Maximum zone-centre phonon frequency without LO shift, mean nearest-neighbour distance, elastic constant C12 and elastic constant C13 calculated for crystals that contain aluminium

Using LAMMPS 22 Jul 2025 with EAM, we computed the maximum zone-centre phonon frequency without LO shift, mean nearest-neighbour distance, elastic constant C12 and elastic constant C13 of 12 crystals that contain aluminium, and the table reports the results.

| crystal | structure | max. phonon at Γ, no LO shift (cm⁻¹) | mean nearest-neighbour distance (Å) | C12 (GPa) | C13 (GPa) |
|---|---|---|---|---|---|
| Zr2TiAl | P4/mmm | 245.21 | 3.0438 | 57.63 | 82.12 |
| Al2Pb | CdI2 type | 232.24 | 2.9192 | 48.64 | 52.08 |
| Ti2AlCu | P4/mmm | 285.31 | 2.7664 | 55.15 | 79.10 |
| Al4Cu | R-3m | 292.02 | 2.7503 | 72.06 | 60.34 |
| TaAl5CuW | P4/mmm | 302.08 | 2.7200 | 148.85 | 102.73 |
| AlCuAg | I4mm | 248.69 | 2.7146 | 103.25 | 94.02 |
| AlCu7Ag8 | P3m1 | 266.96 | 2.7084 | 100.74 | 76.88 |
| AlCu2Pt | R-3m | 295.41 | 2.5321 | 105.63 | 78.18 |
| Al7Co2Ni2Cu4 | P3m1 | 322.65 | 2.5104 | 106.92 | 70.68 |
| Al2CuPt2 | P3m1 | 325.80 | 2.4958 | 129.93 | 85.40 |
| AlNi2Cu4Pt | R-3m | 309.24 | 2.4945 | 84.96 | 51.26 |
| Al2NiCuPt | P3m1 | 307.02 | 2.4838 | 101.14 | 77.12 |

The highest maximum zone-centre phonon frequency without LO shift in the table belongs to Al2CuPt2 (325.80 cm⁻¹), and the lowest to Al2Pb (232.24 cm⁻¹). Crystals with a larger mean nearest-neighbour distance tend to have a lower maximum zone-centre phonon frequency without LO shift, although the trend is not strict. Compared with AlCuAg, Ti2AlCu has a larger mean nearest-neighbour distance (2.7664 Å versus 2.7146 Å) but a maximum zone-centre phonon frequency without LO shift that is higher (285.31 cm⁻¹ versus 248.69 cm⁻¹), contrary to the general tendency. Taking only the 3 crystals that contain nickel, the mean maximum zone-centre phonon frequency without LO shift comes to 312.97 cm⁻¹. Over all other entries it is 277.08 cm⁻¹.